Calculated density of states near the Fermi level, density and mean nearest-neighbour distance for 17 crystals of space group I4/mmm follow. Method: PBEsol, program: VASP 6.6.1. Atomic masses were taken from the formulas. They are not calculation output.

```
crystal,DOS within 0.2 eV of the Fermi level (states/eV per atom),mean atomic mass (u),density (g/cm³),mean nearest-neighbour distance (Å)
ZnN2,0.6,31.1,3.097,1.38
Sc3B2N5,0.2,22.7,3.788,1.80
Mn3Hg2O5,0.4,64.6,8.462,2.02
Ce2MnN2Cl2,1.5,62.0,6.423,2.37
NiRu2Si6,0.4,47.7,5.588,2.38
Cd4Bi2O,0.3,126.2,9.018,2.51
Al2Ni,0.3,37.6,4.745,2.53
InNi3,1.4,72.7,9.678,2.58
NiRu2,1.2,86.9,11.562,2.59
Al6Ni,0.4,31.5,3.503,2.66
NiAuSn,0.7,124.8,12.219,2.66
Nb3Pt4,0.6,151.3,15.473,2.71
HoOs2Sn2,1.5,156.6,12.333,2.75
InAg4Sn2Sb,0.5,113.2,8.234,2.82
InAu3,0.3,176.4,16.379,2.91
YScPb,1.3,113.7,7.136,3.11
Hg,0.2,200.6,13.839,3.16
```

Of all entries, Hg shows the largest mean nearest-neighbour distance (3.16 Å) and ZnN2 the smallest (1.38 Å). Crystals with a larger mean nearest-neighbour distance mostly have a higher mean atomic mass as well. The tendency does not hold for Al6Ni and Cd4Bi2O. Despite a larger mean nearest-neighbour distance (2.66 Å against 2.51 Å), Al6Ni has a lower mean atomic mass, 31.5 u against 126.2 u. Compare Cd4Bi2O and Al2Ni: mean nearest-neighbour distance nearly equal at 2.51 Å and 2.53 Å, mean atomic mass well apart at 126.2 u and 37.6 u.